# Results for point defects in crystals that contain vanadium: defect formation energy, maximum atomic spin moment and gap between filled and empty levels

We calculate the defect formation energy, maximum atomic spin moment and gap between filled and empty levels of 11 point defects in crystals that contain vanadium with PBE, using VASP 6.6.1, and collect the results in the table below.

| crystal | crystal structure | defect | defect formation energy (eV) | max. spin moment of an atom (μB) | gap between filled and empty levels (eV) |
|---|---|---|---|---|---|
| Ti2VGeO8 | Cmm2 | Ge-on-Ti antisite (site 2 of 2), cell of 24 atoms | 4.029 | 0.9 | 0.00 |
| VSbC2 | R3m | V-on-Sb antisite, cell of 28 atoms | -0.820 | 0.5 | 0.00 |
| V2MnFeO7 | C2 | O vacancy (site 2 of 4), cell of 32 atoms | 4.232 | 4.3 | 0.00 |
| Li2VAlO4 | P2/m | H interstitial, cell of 33 atoms | 1.588 | 2.1 | 0.00 |
| Hf2VAlO8 | I-4 | Hf vacancy (site 1 of 2), cell of 23 atoms | 15.625 | 0.6 | 0.00 |
| HfVO4 | Pmn2_1 | V-on-Hf antisite, cell of 24 atoms | 3.660 | 1.4 | 0.00 |
| V2Mn2O7 | C2/m | O vacancy (4-fold site), cell of 32 atoms | 4.233 | 4.3 | 0.00 |
| VS2O8 | R3 | Li interstitial, cell of 34 atoms | -4.934 | 1.4 | 0.02 |
| LuVO4 | I4_1/a | H interstitial, cell of 25 atoms | 0.782 | 0.9 | 0.08 |
| V2Cr2O7 | C2/m | V-on-Cr antisite, cell of 33 atoms | -0.749 | 2.9 | 0.09 |
| Li5VP2O9 | I4/mcm | Li-on-P antisite, cell of 34 atoms | 4.835 | 0.9 | 0.35 |

The defect formation energy is highest for the Hf vacancy in Hf2VAlO8, at 15.625 eV, and lowest for the Li interstitial in VS2O8, at -4.934 eV. The gap between filled and empty levels does not follow the defect formation energy in any clear way across these crystals.